Lattice parameter a and elastic constant C12 of crystals of space group P-6m2

Listed here are 13 crystals of space group P-6m2 and their lattice parameter a and elastic constant C12, each value calculated by VASP with r2SCAN+rVV10.

```
crystal  a (Å)  C12 (GPa)
GeSiC2   3.162        166
Ag3Pd    2.837        112
W3MoSe8  3.307         44
BAs      3.367        100
WMoTe4   3.543         30
Au3Pd    2.842        166
WMoO4    2.816        190
SiPbC2   3.454        186
BN       2.502        209
W3MoS8   3.174         60
AlN      3.128        297
GaP      3.889         91
BP       3.199        111
```

Elastic constant C12 is highest for AlN (297 GPa) and lowest for WMoTe4 (30 GPa). Elastic constant C12 tends to be lower where lattice parameter a is larger. One exception: the lattice parameter a of SiPbC2 is larger than that of W3MoS8, 3.454 Å against 3.174 Å, yet its elastic constant C12, 186 GPa, is higher than 60 GPa. Likewise, AlN has a larger lattice parameter a than Ag3Pd (3.128 Å vs. 2.837 Å) but a higher elastic constant C12 (297 GPa vs. 112 GPa). W3MoS8 and AlN differ little in lattice parameter a, 3.174 Å against 3.128 Å, yet clearly in elastic constant C12, 60 GPa against 297 GPa.